Crystals that contain germanium compared by density and volume per atom

For 13 crystals that contain germanium, we calculated the density and volume per atom with r2SCAN, using the unnamed plane-wave code. The results are collected in the table that follows. The mean atomic mass in the table is not a result of the calculations. It follows directly from the chemical formula.

| crystal | density (g/cm³) | volume per atom (Å³) | mean atomic mass (u) |
|---|---|---|---|
| GeSb2Te4 (I-4m2) | 6.17 | 31.80 | 118.08 |
| GeSn (P-6m2) | 5.47 | 29.06 | 95.67 |
| GeSb2Se4 (I-4m2) | 5.74 | 26.11 | 90.29 |
| MgCd3Ge2 (Pn-3m) | 6.18 | 22.70 | 84.47 |
| Mg3CdGe2 (Pn-3m) | 4.19 | 21.85 | 55.10 |
| Mg2Ge (antifluorite) | 3.12 | 21.51 | 40.41 |
| SiGe (zinc blende) | 3.92 | 21.32 | 50.36 |
| NiPdGe2 (Pmn2_1) | 8.71 | 14.80 | 77.59 |
| GeO2 (P4_12_12) | 3.93 | 14.72 | 34.88 |
| Si3Ge3N8 (Cc) | 4.31 | 11.40 | 29.59 |
| GeSiC2 (Cm) | 4.67 | 11.10 | 31.18 |
| SrGeO3 (cubic perovskite) | 6.29 | 11.00 | 41.65 |
| SiGeO4 (I4_1md) | 5.34 | 8.54 | 27.45 |

The largest volume per atom belongs to GeSb2Te4 (31.80 Å³), while SiGeO4 has the smallest (8.54 Å³). Crystals with a larger volume per atom tend to have a higher mean atomic mass as well. Compare Mg2Ge and NiPdGe2: the volume per atom is larger for Mg2Ge (21.51 Å³, against 14.80 Å³), while the mean atomic mass is lower (40.41 u, against 77.59 u). Compare NiPdGe2 and GeO2. Their volume per atom hardly differs, at 14.80 Å³ and 14.72 Å³, while their mean atomic mass is clearly apart, at 77.59 u and 34.88 u. On average, the volume per atom is 11.42 Å³ for the 3 crystals that contain oxygen and 21.16 Å³ for the remaining ones.